Calculations with PET-OMAD-S, performed in UPET, provide the volume per atom, minimum optical phonon frequency and bulk modulus of the 9 crystals that contain mercury tabulated below.

| crystal | structure | volume per atom (Å³) | min. optical phonon at Γ (cm⁻¹) | bulk modulus (GPa) |
|---|---|---|---|---|
| Cd4HgRh2Si | R3m | 19.167 | 40.3 | 72.5 |
| Mg2Zn3Hg3S8 | P3m1 | 22.246 | 18.2 | 62.0 |
| Rb2HgO2 | I4/mmm | 23.944 | 60.8 | 27.4 |
| CdHg2SeS2 | Cmc2_1 | 26.203 | 22.9 | 55.9 |
| ZnHgTeS | R3m | 26.514 | 29.8 | 52.7 |
| HgPbTeS | Pmm2 | 29.401 | 34.3 | 30.5 |
| HgPbTe2 | R-3m | 30.001 | 48.3 | 45.4 |
| Mg2CdHgTe4 | P3m1 | 33.897 | 18.5 | 37.6 |
| Rb4HgP2 | R-3m | 38.790 | 35.3 | 15.6 |

Among the entries, Cd4HgRh2Si has the highest bulk modulus, at 72.5 GPa, and Rb4HgP2 has the lowest bulk modulus, at 15.6 GPa. Crystals with a larger volume per atom tend to have a lower bulk modulus, although the relation is not strict.

Against this tendency, HgPbTe2 has a larger volume per atom than Rb2HgO2 (30.001 Å³ and 23.944 Å³) but a higher bulk modulus (45.4 GPa and 27.4 GPa). Separating out the 3 crystals that contain cadmium gives a mean bulk modulus of 55.3 GPa for this subset and 38.9 GPa for the others.